The electron affinity, band gap and ionisation energy listed here for 12 films with (10-10) faces are calculated values. We obtained them with HSE06 in the unnamed plane-wave code. The structures used here are not relaxed with the same method. They were relaxed earlier with PBEsol.

| crystal | crystal structure | film | electron affinity (eV) | band gap (eV) | ionisation energy (eV) |
|---|---|---|---|---|---|
| CrF3(10-10) | R-3c | 7.1 Å | 5.21 | 3.2 | 8.4 |
| CdO(10-10) | wurtzite | 15.7 Å | 5.20 | 1.2 | 6.4 |
| In6PN5(10-10) | P31m | 16.4 Å | 4.42 | 1.0 | 5.4 |
| Al2Ga3InSb6(10-10) | P31m | 19.7 Å | 3.73 | 1.2 | 4.9 |
| Al4As3P(10-10) | – | 14 Å, P at the surface | 3.72 | 2.2 | 6.0 |
| AlAs(10-10) | – | 14 Å, As at the surface | 3.70 | 2.1 | 5.8 |
| Al4SbAs3(10-10) | – | 14 Å, Sb at the surface | 3.61 | 1.2 | 4.8 |
| Al4As3N(10-10) | – | 14 Å, N at the surface | 3.51 | 1.6 | 5.1 |
| Sr3P2(10-10) | P-3m1 | 17.6 Å | 3.24 | 0.5 | 3.7 |
| Sc2InN3(10-10) | P-3m1 | 14.0 Å | 3.18 | 0.8 | 4.0 |
| ScGaN2(10-10) | R-3m | 5.4 Å | 2.15 | 1.8 | 3.9 |
| SiC(10-10) | wurtzite | 8.0 Å, H-capped | 1.65 | 3.9 | 5.6 |

The highest ionisation energy here is that of CrF3(10-10), 8.4 eV, and the lowest is that of Sr3P2(10-10), 3.7 eV. As a rule, the ionisation energy is higher where the electron affinity is larger. This is a tendency, not a strict law. Compare Al4SbAs3(10-10) with SiC(10-10). Although Al4SbAs3(10-10) has the larger electron affinity (3.61 eV, against 1.65 eV), its ionisation energy of 4.8 eV is lower than the 5.6 eV of SiC(10-10). The electron affinity is almost the same for CrF3(10-10) (5.21 eV) and CdO(10-10) (5.20 eV), yet the ionisation energy differs clearly, 8.4 eV against 6.4 eV.